# Band gap, electron affinity and ionisation energy for a set of films with (001) faces that contain oxygen

This table gives the band gap, electron affinity and ionisation energy of 10 films with (001) faces that contain oxygen, as obtained from HSE06@PBE calculations carried out in GPAW 26.7.0. Before these calculations, the structures were relaxed with a different method, PBE.

| crystal | crystal structure | film | band gap (eV) | electron affinity (eV) | ionisation energy (eV) |
|---|---|---|---|---|---|
| Ba2HfO4(001) | I4/mmm | 13.5 Å | 4.0 | 0.84 | 4.8 |
| CaO(001) | rock salt | 19.4 Å | 4.3 | 1.01 | 5.3 |
| Y2HfO5(001) | Cmcm | 5.4 Å | 4.0 | 1.27 | 5.3 |
| LiAlO2(001) | P4_12_12 | 4.7 Å | 5.1 | 2.27 | 7.3 |
| SrMoO4(001) | I4_1/a | 9.1 Å | 5.5 | 2.90 | 8.4 |
| MgSiO3(001) | – | 7 Å, O at the surface | 5.0 | 2.99 | 8.0 |
| Mg3Si3Se2O7(001) | – | 7 Å, Se at the surface | 2.0 | 3.51 | 5.5 |
| CaMoO4(001) | I4_1/a | 11.6 Å | 5.1 | 3.54 | 8.7 |
| HfGeO4(001) | I4_1/a | 8.0 Å | 5.3 | 3.55 | 8.8 |
| Ag2CO3(001) | P2_1/m | 15.0 Å | 2.1 | 5.15 | 7.3 |

At the two ends of the range in electron affinity are Ag2CO3(001), with 5.15 eV, and Ba2HfO4(001), with 0.84 eV. In most cases, a larger electron affinity goes together with a higher ionisation energy.

Ag2CO3(001) is an exception to this trend: its electron affinity is larger than that of SrMoO4(001) (5.15 eV against 2.90 eV), yet its ionisation energy is lower (7.3 eV against 8.4 eV). The mean electron affinity is 1.89 eV for the 3 crystals that contain hafnium and 3.05 eV for all other entries. Although the electron affinity of Mg3Si3Se2O7(001) (3.51 eV) is close to that of HfGeO4(001) (3.55 eV), the two differ clearly in ionisation energy, with 5.5 eV and 8.8 eV.